This memo reports the elastic constant C13, elastic constant C11 and elastic constant C12 of 17 crystals of three elements. All values were calculated with PET-OMat-S using UPET.

| crystal | C13 (GPa) | C11 (GPa) | C12 (GPa) |
|---|---|---|---|
| TaWC2 (P4/mmm) | 175.6 | 547.1 | 287 |
| TaSiGe2 (P-4m2) | 76.4 | 77.7 | 42 |
| LiPt3B (P6/mmm) | 80.8 | 258.9 | 123 |
| Li2IBr (R3m) | 10.2 | 24.6 | 12 |
| Mn3ZnTe4 (P-3m1) | 28.8 | 63.9 | 32 |
| MnWSb2 (P-3m1) | 72.8 | 71.2 | 84 |
| CoMoGe (P-62m) | 166.3 | 310.5 | 128 |
| K3NbSe4 (R3c) | 8.7 | 26.5 | 9 |
| GaAgTe2 (P-4m2) | 33.7 | 63.3 | 21 |
| Ge2Sn5C3 (R3m) | 9.1 | 104.9 | 36 |
| Ta2AgSb3 (P-4m2) | 78.8 | 157.3 | 108 |
| Co3Ni3Pt (R3m) | 113.6 | 375.6 | 148 |
| CoPdSi2 (P4/mmm) | 142.3 | 206.0 | 151 |
| HfTa3C4 (P4/mmm) | 122.7 | 529.2 | 217 |
| Li3BrCl2 (I4/mmm) | 19.9 | 55.9 | 10 |
| FeIr3Sn4 (R3) | 127.9 | 221.2 | 119 |
| VAlSb (P3_112) | 76.4 | 233.0 | 58 |

The data indicate that elastic constant C13 and elastic constant C12 tend to increase together. A higher elastic constant C13 is mostly accompanied by a higher elastic constant C12. One exception is CoMoGe, compared with HfTa3C4. Although the elastic constant C13 of CoMoGe is higher (166.3 GPa against 122.7 GPa), its elastic constant C12 (128 GPa) is lower than that of HfTa3C4 (217 GPa). The elastic constant C13 ranges from 8.7 GPa for K3NbSe4 to 175.6 GPa for TaWC2.